This table holds calculated values of distance to the site's neighbours, substitution energy and density of states near the Fermi level for 10 point defects in crystals that contain zirconium. The calculations used PBEsol and were run in VASP.

| crystal | crystal structure | defect | mean distance to neighbours (Å) | substitution energy (eV) | DOS within 0.4 eV of the Fermi level (states/eV per atom) |
|---|---|---|---|---|---|
| Sc9ZrIn2 | P4/mmm | Y-doped, cell of 24 atoms | 3.205 | 0.3 | 1.37 |
| NaZrAl4 | Pm | Zn-doped, cell of 24 atoms | 2.986 | 0.2 | 0.47 |
| ZrV2 | I4_1/amd | Hf-doped, −1.2% biaxial strain in the (001) plane, cell of 24 atoms | 3.022 | -0.1 | 1.76 |
| Zr4AlPb | P-6m2 | Sc-doped, cell of 36 atoms | 3.094 | -0.2 | 0.81 |
| ZrWC2 | R-3m | V-doped, cell of 28 atoms | 2.219 | 1.8 | 0.36 |
| ZrN | NiAs type | Ti-doped, cell of 36 atoms | 2.225 | 0.6 | 0.27 |
| Zr2AlC | P6_3/mmc | N-doped, cell of 32 atoms | 2.261 | -2.3 | 0.38 |
| ZrAl3 | Cu3Au type | Hf-doped, cell of 32 atoms | 2.871 | 0.4 | 0.43 |
| Zr2CS | P6_3/mmc | Ti-doped, cell of 32 atoms | 2.205 | 0.5 | 0.23 |
| Zr10Sn7 | P-31m | As-doped, cell of 34 atoms | 2.659 | -2.5 | 0.61 |

As the density of states near the Fermi level grows, the distance to the site's neighbours tends to grow with it, though not in every case. Hf-doped ZrV2 and Y-doped Sc9ZrIn2 go against this tendency. Hf-doped ZrV2 has the higher density of states near the Fermi level (1.76 states/eV per atom against 1.37 states/eV per atom), yet its distance to the site's neighbours, 3.022 Å, is smaller than that of Y-doped Sc9ZrIn2, 3.205 Å. Crystals that contain carbon (3 in the table) reach a mean distance to the site's neighbours of 2.228 Å, compared with 2.866 Å for the rest. All defects are treated as neutral. Their energies refer to exchange of atoms with the pure elements.